Calculated change in volume per atom, substitution energy and distance to the site's neighbours for copper-doped crystals

For 9 copper-doped crystals, the change in volume per atom, substitution energy and distance to the site's neighbours were calculated with PBEsol using the unnamed plane-wave code, and the results are collected in the table.

```
crystal     crystal structure                      defect  change in volume (%)  substitution energy (eV)  mean distance to neighbours (Å)
TaNi5                   F-43m  Cu-doped, cell of 24 atoms                  0.41                       0.1                           2.7372
ThNi                     Pnma  Cu-doped, cell of 32 atoms                  0.44                       0.6                           2.8887
MgZn5Te3S3                 Pm  Cu-doped, cell of 24 atoms                 -1.43                       0.9                           2.4547
NiPdSiGe                 P2_1  Cu-doped, cell of 32 atoms                  0.81                       1.0                           2.5743
SnSe                rock salt  Cu-doped, cell of 32 atoms                 -0.37                       1.2                           2.7937
Co3IrSi4                   R3  Cu-doped, cell of 32 atoms                 -0.73                       1.4                           2.5516
V3Pt                    Pm-3n  Cu-doped, cell of 32 atoms                 -0.74                       1.9                           2.6209
NiPdSi                   Amm2  Cu-doped, cell of 27 atoms                 -1.03                       2.4                           2.4880
Ti2Pt2SiGe              P-4m2  Cu-doped, cell of 24 atoms                 -1.16                       2.5                           2.4884
```

The largest change in volume per atom in the table was found for Cu-doped NiPdSiGe (0.81 %), the smallest change in volume per atom for Cu-doped MgZn5Te3S3 (-1.43 %). A larger change in volume per atom tended to go with a larger distance to the site's neighbours in this set. The tendency did not hold for Cu-doped NiPdSiGe and Cu-doped SnSe. Although the change in volume per atom of Cu-doped NiPdSiGe was larger (0.81 %, compared with -0.37 %), its distance to the site's neighbours came out smaller (2.5743 Å, compared with 2.7937 Å). We compared the 4 crystals that contain nickel with the rest: their mean change in volume per atom was 0.16 %, compared with -0.89 % for the others. The defect energies were for neutral defects, with atoms added or removed by exchange with the pure elements.